Table: band gap and formation energy for crystals that contain gallium

Below are 18 crystals that contain gallium with their band gap and formation energy, as calculated in VASP with r2SCAN. The mean atomic mass is not a calculated result. It follows directly from the formula.

| crystal | structure | band gap (eV) | mean atomic mass (u) | formation energy (eV/atom) |
|---|---|---|---|---|
| Li2AlGaO4 | Pc | 4.92 | 21.8 | −2.6368 |
| Li4AlGa3O8 | P1 | 4.36 | 24.5 | −2.4440 |
| AlGa2Ag3O6 | C2/m | 1.38 | 48.8 | −1.7080 |
| Al2GaB3N6 | P3m1 | 4.15 | 20.0 | −0.9622 |
| Al2GaAsN2 | Cm | 0.00 | 37.8 | −0.7997 |
| AlGa4P5 | Imm2 | 1.87 | 46.1 | −0.5649 |
| Al4Ga2SbAs3P2 | P1 | 1.51 | 54.7 | −0.5301 |
| GaCdPd10As2 | Pmmm | 0.00 | 99.7 | −0.4647 |
| AlGa2InP3N | Cm | 0.27 | 48.5 | −0.4249 |
| AlGaIn4As3P3 | Cm | 0.77 | 72.8 | −0.4169 |
| V5MnGa2Co8 | Amm2 | 0.00 | 57.5 | −0.2517 |
| Ga2AsN | P-4m2 | 0.00 | 57.1 | −0.2230 |
| GaWB | Cmcm | 0.00 | 88.1 | −0.1348 |
| LiZnGa2 | P2/m | 0.00 | 52.9 | −0.1315 |
| GaBAs2 | R3m | 0.60 | 57.6 | −0.0568 |
| Mn2AlGaPb2 | P4mm | 0.00 | 103.5 | 0.0226 |
| Ga3SbP2 | P2/m | 0.00 | 65.5 | 0.0684 |
| Ga5Sb4N | P4/mmm | 0.00 | 85.0 | 0.3925 |

Ga5Sb4N comes out with the highest formation energy, at 0.3925 eV/atom, while Li2AlGaO4 has the lowest formation energy, at −2.6368 eV/atom. On the whole, the mean atomic mass and the formation energy go up together: a higher mean atomic mass tends to come with a higher formation energy. The trend breaks for GaCdPd10As2 and LiZnGa2. GaCdPd10As2 has a mean atomic mass of 99.7 u and LiZnGa2 one of 52.9 u, yet the formation energy is −0.4647 eV/atom for GaCdPd10As2 and −0.1315 eV/atom for LiZnGa2, so lower for GaCdPd10As2. Crystals that contain oxygen (3 of them) have a mean formation energy of −2.2629 eV/atom, compared with −0.2985 eV/atom for the others. Compare AlGa2Ag3O6 and AlGa2InP3N. Their mean atomic masses are close, 48.8 u and 48.5 u, while their formation energies are clearly apart, −1.7080 eV/atom and −0.4249 eV/atom.